I ran GFN1-xTB calculations in tblite for 7 crystals of space group C2/m, and the table gives their effective electron mass and band gap.

| crystal | electron mass (mₑ) | band gap (eV) |
|---|---|---|
| NaAg4Br5 | 0.5 | 2.12 |
| NaAg4I5 | 0.3 | 1.95 |
| LiAg3I4 | 0.3 | 1.91 |
| Ag2IBr | 0.4 | 1.66 |
| WMoS4 | 0.8 | 1.48 |
| ZrSi4GeN8 | 0.4 | 0.87 |
| SiGe | 0.3 | 0.35 |

Knowing the effective electron mass of a crystal in this set says little about its band gap.